Results for aluminium vacancies: maximum shift of a host atom and outward shift of the neighbours

You'll find 10 aluminium vacancies listed below together with their maximum shift of a host atom and outward shift of the neighbours, each calculated with LDA using Quantum ESPRESSO.

```
crystal    crystal structure                                                                               defect  max. shift of a host atom (Å)  mean outward shift of neighbours (Å)
AlBN2                  P-4m2                Al vacancy, −1.2% biaxial strain in the (001) plane, cell of 63 atoms                           0.16                                 0.013
BaAl4                 I4/mmm  Al vacancy (5-fold site), +1.5% biaxial strain in the (001) plane, cell of 24 atoms                           0.17                                −0.165
ScAlInN3                P3m1                                                         Al vacancy, cell of 23 atoms                           0.17                                 0.142
GaAl3N4                 P3m1                                           Al vacancy (site 1 of 3), cell of 31 atoms                           0.22                                 0.207
Ga3AlN4                 Cmm2                  Al vacancy, +1% biaxial strain in the (110) plane, cell of 31 atoms                           0.26                                 0.239
NbAlPb2O6             P4/mmm                                                         Al vacancy, cell of 39 atoms                           0.28                                 0.132
LiAl                I4_1/amd               Al vacancy, −0.75% biaxial strain in the (001) plane, cell of 31 atoms                           0.37                                −0.200
ScAlN2                   R3m                                                         Al vacancy, cell of 27 atoms                           0.46                                 0.393
Al2Ga2PN3               Pmm2                                           Al vacancy (next to 2 N), cell of 31 atoms                           0.50                                 0.225
AlIn2Sb3                P3m1                                                         Al vacancy, cell of 23 atoms                           0.81                                −0.341
```

The outward shift of the neighbours ranges from −0.341 Å for the Al vacancy in AlIn2Sb3 up to 0.393 Å for the Al vacancy in ScAlN2. The outward shift of the neighbours does not follow the maximum shift of a host atom in any clear way in this set.